For 6 crystals that contain platinum, I calculated the maximum atomic spin moments with rVV10, using the unnamed plane-wave code. The values are collected below. The geometries used here come from an earlier relaxation with PBEsol. Note that the mean atomic mass column comes from the chemical formula, not from the calculations.

| crystal | structure | max. spin moment of an atom (μB) | mean atomic mass (u) |
|---|---|---|---|
| Co2Ni2Pd3Pt | Amm2 | 1.898 | 93.7 |
| CoNiPdPt | Pm | 1.879 | 104.8 |
| VCo2Pt2Ge | P-6m2 | 1.196 | 105.3 |
| Co2Ni2PdPt3 | Amm2 | 1.863 | 115.9 |
| NiPt | R-3m | 0.778 | 126.9 |
| CoNiPt2 | Cmmm | 1.847 | 126.9 |

- The largest maximum atomic spin moment in the table belongs to Co2Ni2Pd3Pt (1.898 μB), and the smallest to NiPt (0.778 μB).
- Crystals with a higher mean atomic mass tend to have a smaller maximum atomic spin moment, although the trend is not strict.
- One departure from the trend: Co2Ni2PdPt3 has a higher mean atomic mass than VCo2Pt2Ge (115.9 u versus 105.3 u), while its maximum atomic spin moment is larger (1.863 μB versus 1.196 μB).
- Although the mean atomic mass is almost identical for CoNiPdPt (104.8 u) and VCo2Pt2Ge (105.3 u), the maximum atomic spin moment differs markedly: 1.879 μB against 1.196 μB.
- For the 3 crystals that contain palladium, the maximum atomic spin moment averages 1.880 μB. The remaining crystals average 1.274 μB.